We computed volume per atom, lattice parameter c and density with vdW-DF-cx in SIESTA for 6 crystals of the NiAs type that contain sulfur, and the table gives the results. The mean atomic mass column is not a result of the calculations but follows from the formula.

| crystal | mean atomic mass (u) | volume per atom (Å³) | c (Å) | density (g/cm³) |
|---|---|---|---|---|
| ZnS | 48.7 | 16.181 | 5.82 | 5.0 |
| GaS | 50.9 | 18.446 | 6.52 | 4.6 |
| NbS | 62.5 | 15.347 | 6.65 | 6.8 |
| TiS | 40.0 | 14.551 | 6.45 | 4.6 |
| HfS | 105.3 | 16.667 | 7.04 | 10.5 |
| BaS | 84.7 | 32.575 | 7.77 | 4.3 |

- The lattice parameter c runs from 5.82 Å for ZnS up to 7.77 Å for BaS.
- The mean atomic mass and the lattice parameter c tend to go up together: where the mean atomic mass is higher, the lattice parameter c is mostly larger as well.
- The tendency does not hold for ZnS and TiS. The mean atomic mass is 48.7 u for ZnS and 40.0 u for TiS, while the lattice parameter c is 5.82 Å and 6.45 Å respectively, so the lattice parameter c of ZnS is smaller.